# Films with (11-20) faces and their computed mean nearest-neighbour distance and surface energy

For 9 films with (11-20) faces, the following table gives the mean nearest-neighbour distance and surface energy. These values come from calculations with PET-OMat-S, carried out in UPET.

```json
[
  {"crystal": "AlIn2P3(11-20)", "crystal structure": "P3m1", "film": "4.1 Å", "mean nearest-neighbour distance (Å)": 2.418, "surface energy (J/m²)": 0.5},
  {"crystal": "MgPb(11-20)", "crystal structure": "R-3m", "film": "3.6 Å", "mean nearest-neighbour distance (Å)": 2.968, "surface energy (J/m²)": 0.4},
  {"crystal": "ZrNb3C2N2(11-20)", "crystal structure": "P3m1", "film": "7.7 Å", "mean nearest-neighbour distance (Å)": 2.125, "surface energy (J/m²)": 2.6},
  {"crystal": "ScAlGaN3(11-20)", "crystal structure": "P3m1", "film": "6.1 Å", "mean nearest-neighbour distance (Å)": 1.934, "surface energy (J/m²)": 2.0},
  {"crystal": "ZrMoN2(11-20)", "crystal structure": "P-6m2", "film": "7.4 Å", "mean nearest-neighbour distance (Å)": 2.113, "surface energy (J/m²)": 1.8},
  {"crystal": "Al2AsP(11-20)", "crystal structure": "R3m", "film": "6.0 Å", "mean nearest-neighbour distance (Å)": 2.379, "surface energy (J/m²)": 0.8},
  {"crystal": "SiGePbC(11-20)", "crystal structure": "R3m", "film": "7.6 Å", "mean nearest-neighbour distance (Å)": 2.054, "surface energy (J/m²)": 0.8},
  {"crystal": "Si2Pb(11-20)", "crystal structure": "P3m1", "film": "6.3 Å", "mean nearest-neighbour distance (Å)": 2.530, "surface energy (J/m²)": 0.5},
  {"crystal": "Si2C(11-20)", "crystal structure": "P3m1", "film": "4.8 Å", "mean nearest-neighbour distance (Å)": 1.933, "surface energy (J/m²)": 1.4}
]
```

Of all the crystals in the table, ZrNb3C2N2(11-20) has the highest surface energy, at 2.6 J/m², whereas MgPb(11-20) has the lowest surface energy, at 0.4 J/m². As a tendency, the crystals whose mean nearest-neighbour distance is larger show a lower surface energy, even if a few do not fit. ZrNb3C2N2(11-20) and Si2C(11-20) run against this tendency. ZrNb3C2N2(11-20) has the larger mean nearest-neighbour distance (2.125 Å against 1.933 Å), while its surface energy of 2.6 J/m² is higher than the 1.4 J/m² of Si2C(11-20). Grouping the table in two, the 3 crystals that contain nitrogen reach a mean surface energy of 2.1 J/m², and the other crystals one of 0.7 J/m².